Listed are 8 crystals of space group Pm-3m and their formation energy and lattice parameter a. The calculations used OFR2 and were carried out in VASP.

| crystal | formation energy (eV/atom) | a (Å) |
|---|---|---|
| Al4Sb3As | -0.01 | 5.6006 |
| Ba3GaO | -1.23 | 5.3601 |
| SrCa3O4 | -2.95 | 4.8800 |
| Ca3GaO | -1.41 | 4.7401 |
| Al4SbAs3 | -0.14 | 5.3830 |
| Sr3GaO | -1.28 | 5.0859 |
| Sr3CaO4 | -2.84 | 5.0602 |
| Ni3PtSi8 | -0.35 | 5.4905 |

Among these crystals, Al4Sb3As has the highest formation energy (-0.01 eV/atom) and SrCa3O4 the lowest formation energy (-2.95 eV/atom). As a rule here, the formation energy is higher in crystals whose lattice parameter a is larger. Compare SrCa3O4 with Ca3GaO. With 4.8800 Å against 4.7401 Å, SrCa3O4 has the larger lattice parameter a. Its formation energy, however, is lower, at -2.95 eV/atom against -1.41 eV/atom. Compare Sr3GaO and Sr3CaO4. Their lattice parameters a nearly match at 5.0859 Å and 5.0602 Å, while their formation energies are -1.28 eV/atom and -2.84 eV/atom. The formation energy grows steadily along Ca3GaO -1.41 eV/atom, Sr3GaO -1.28 eV/atom, Ba3GaO -1.23 eV/atom, where one element moves down its group. Of the crystals listed, 3 contain calcium. Their mean formation energy is -2.40 eV/atom, while the remaining crystals average -0.60 eV/atom.